# Band gap and lattice parameter a for crystals of space group Fmm2 that contain phosphorus

For 8 crystals of space group Fmm2 that contain phosphorus, the band gap and lattice parameter a were calculated in Quantum ESPRESSO with PBEsol. The results are tabulated here. The column of mean atomic mass comes from the chemical formula alone.

```
crystal	mean atomic mass (u)	band gap (eV)	a (Å)
In8AsP7	75.6	0.4	8.354
AlGaIn2As2P2	67.3	0.7	8.113
Al2Ga2AsP3	45.2	1.3	7.788
CuPd5As2P2	80.7	0.0	7.674
Rb2Ti2Cu2P3N	50.1	0.5	7.646
Al3BAs2P2	37.9	0.8	7.545
Rb2Ti2Cu2PN3	46.7	0.6	7.313
Ca12Bi2Sb3PO3	64.0	0.8	6.536
```

A higher mean atomic mass mostly goes with a smaller band gap in this table. One case against the trend: for AlGaIn2As2P2 the mean atomic mass is 67.3 u and the band gap is 0.7 eV, for Rb2Ti2Cu2P3N the mean atomic mass is 50.1 u and the band gap is 0.5 eV. The higher mean atomic mass here comes with the larger band gap.